Band gap, electron affinity and ionisation energy for films with (010) faces

This table gives the band gap, electron affinity and ionisation energy of 11 films with (010) faces. The values come from HSE06@PBE calculations run in GPAW. A prior relaxation with PBEsol provided the structures for these calculations.

\begin{tabular}{lrrrrr}
\hline
crystal & crystal structure & film & band gap (eV) & electron affinity (eV) & ionisation energy (eV) \\
\hline
CaF2(010) & Pnma & 7.1 Å & 8.7 & 1.01 & 9.7 \\
SrCl2(010) & Pnnm & 10.0 Å & 6.4 & 2.12 & 8.5 \\
ZrHfO4(010) & P2\_1/m & 6.9 Å & 6.3 & 1.77 & 8.1 \\
Na2CdCl4(010) & Pbam & 5.9 Å & 5.3 & 2.62 & 8.0 \\
SiGeO4(010) & Pc & 7.1 Å & 4.9 & 4.44 & 9.4 \\
Al3GaS6(010) & Cm & 7.2 Å & 2.6 & 4.00 & 6.6 \\
BaSeS(010) & Cc & 7.2 Å & 2.1 & 2.30 & 4.3 \\
NaLiS2(010) & C2/m & 6.9 Å & 2.0 & 3.21 & 5.2 \\
NbNO(010) & P2\_1/c & 10.0 Å & 1.9 & 1.91 & 3.8 \\
PtI2(010) & P2\_1/c & 12.8 Å & 1.0 & 5.02 & 6.0 \\
Ga4InAs2P3(010) & Cm & 5.9 Å & 1.0 & 4.61 & 5.6 \\
\hline
\end{tabular}

The electron affinity mostly falls as the band gap rises. Crystals with a larger band gap usually show a smaller electron affinity. SiGeO4(010) and NbNO(010) form an exception. The band gap of SiGeO4(010) is 4.9 eV, against 1.9 eV for NbNO(010). The electron affinity of SiGeO4(010) is 4.44 eV, which is larger than the 1.91 eV of NbNO(010). PtI2(010) has the largest electron affinity, with 5.02 eV. CaF2(010) has the smallest, with 1.01 eV.